Using PBEsol+D3(BJ) in GPAW, we calculated the Fermi velocity and density of states near the Fermi level of 10 crystals that contain indium, and the results are listed below. The structures used here had been relaxed beforehand with a different method, PBEsol. Mean atomic mass needs no calculation of the crystal. It is fixed by the formula.

```json
[
  {"crystal": "InBi (P4/mmm)", "mean atomic mass (u)": 162, "mean Fermi velocity (×10⁵ m/s)": 9.801, "DOS within 0.2 eV of the Fermi level (states/eV per atom)": 0.53},
  {"crystal": "InBi (P4/nmm)", "mean atomic mass (u)": 162, "mean Fermi velocity (×10⁵ m/s)": 6.614, "DOS within 0.2 eV of the Fermi level (states/eV per atom)": 0.29},
  {"crystal": "InSb (C2/m)", "mean atomic mass (u)": 118, "mean Fermi velocity (×10⁵ m/s)": 11.522, "DOS within 0.2 eV of the Fermi level (states/eV per atom)": 0.51},
  {"crystal": "InSb (I-4m2)", "mean atomic mass (u)": 118, "mean Fermi velocity (×10⁵ m/s)": 12.069, "DOS within 0.2 eV of the Fermi level (states/eV per atom)": 0.41},
  {"crystal": "In2CuSn (C2/m)", "mean atomic mass (u)": 103, "mean Fermi velocity (×10⁵ m/s)": 11.373, "DOS within 0.2 eV of the Fermi level (states/eV per atom)": 0.38},
  {"crystal": "InAs (C2/m)", "mean atomic mass (u)": 95, "mean Fermi velocity (×10⁵ m/s)": 10.632, "DOS within 0.2 eV of the Fermi level (states/eV per atom)": 0.52},
  {"crystal": "InAuO2 (R-3m)", "mean atomic mass (u)": 86, "mean Fermi velocity (×10⁵ m/s)": 1.885, "DOS within 0.2 eV of the Fermi level (states/eV per atom)": 0.17},
  {"crystal": "GaInSe2 (P4/mmm)", "mean atomic mass (u)": 86, "mean Fermi velocity (×10⁵ m/s)": 8.418, "DOS within 0.2 eV of the Fermi level (states/eV per atom)": 0.39},
  {"crystal": "InSbAsP (Pmm2)", "mean atomic mass (u)": 86, "mean Fermi velocity (×10⁵ m/s)": 7.353, "DOS within 0.2 eV of the Fermi level (states/eV per atom)": 0.29},
  {"crystal": "GaInSbP (P3m1)", "mean atomic mass (u)": 84, "mean Fermi velocity (×10⁵ m/s)": 3.376, "DOS within 0.2 eV of the Fermi level (states/eV per atom)": 0.16}
]
```

The highest density of states near the Fermi level in the table belongs to InBi (P4/mmm) (0.53 states/eV per atom). The lowest density of states near the Fermi level belongs to GaInSbP (0.16 states/eV per atom). There is a general tendency for the density of states near the Fermi level to be higher in crystals whose Fermi velocity is higher. Exceptions exist. Take InSb (I-4m2): its Fermi velocity, 12.069 ×10⁵ m/s, is higher than that of InBi (P4/mmm), 9.801 ×10⁵ m/s. Yet its density of states near the Fermi level, 0.41 states/eV per atom, is lower than that of InBi (P4/mmm), 0.53 states/eV per atom.